Crystals of space group Pmmm: shear modulus, formation energy and longitudinal speed of sound

The table covers 12 crystals of space group Pmmm. Its columns give the shear modulus, formation energy and longitudinal speed of sound, as calculated with PET-OMat-S in UPET.

```
crystal       shear modulus (GPa)  formation energy (eV/atom)  longitudinal speed of sound (km/s)
Sc4GaInN6                  113.27                     −1.2286                                 7.9
Fe2CoNi5                    95.31                     −0.0770                                 5.9
RhIrWMo                    155.61                     −0.2457                                 5.6
MnFe2Ni5Pd4                 74.28                     −0.1020                                 5.3
Ti2ZnSn                     51.87                     −0.2477                                 5.1
Be3BiN                      42.31                      0.0268                                 4.9
CoNiPdPt                    85.64                     −0.0241                                 4.7
LiLaGeP2                    28.15                     −0.7518                                 4.6
Ni3Au                       55.99                      0.0842                                 4.5
Ta3Nb3W2                    32.26                     −0.0064                                 4.2
Sn2Pb2TeSe2S                21.70                     −0.4372                                 3.3
CaLaSn5Pb                   18.43                     −0.4629                                 3.1
```

The lowest shear modulus is found for CaLaSn5Pb, with 18.43 GPa. The highest is found for RhIrWMo, with 155.61 GPa. The shear modulus and the longitudinal speed of sound tend to rise together. A higher shear modulus usually goes with a higher longitudinal speed of sound. CoNiPdPt goes against this tendency when set beside Ti2ZnSn. Its shear modulus is higher (85.64 GPa against 51.87 GPa). Its longitudinal speed of sound is lower (4.7 km/s against 5.1 km/s). Averaged over the 3 crystals that contain tin, the shear modulus is 30.67 GPa. Averaged over the others, it is 75.87 GPa.